The table lists band gap and ionisation energy for 7 sheets that contain tin, calculated at the optB88-vdW level with VASP. Structures used here come from an earlier relaxation with PBE+D3(BJ).

\begin{tabular}{lrrr}
\hline
crystal & form & band gap (eV) & ionisation energy (eV) \\
\hline
SnO & 4 layers & 1.59 & 5.15 \\
PtSnSe4 & 2 layers & 0.53 & 5.59 \\
GeSnSe4 & single layer & 0.19 & 5.95 \\
HfSn2Se6 & 2 layers & 0.25 & 6.05 \\
PtSnS4 & 3 layers & 0.86 & 6.23 \\
SnSeS & 2 layers & 0.76 & 6.33 \\
SnPbI6 & single layer & 0.74 & 6.36 \\
\hline
\end{tabular}

The table gives no sign of a systematic relation between ionisation energy and band gap. The ionisation energy of SnPbI6, 6.36 eV, is the highest ionisation energy listed, while that of SnO, 5.15 eV, is the lowest ionisation energy.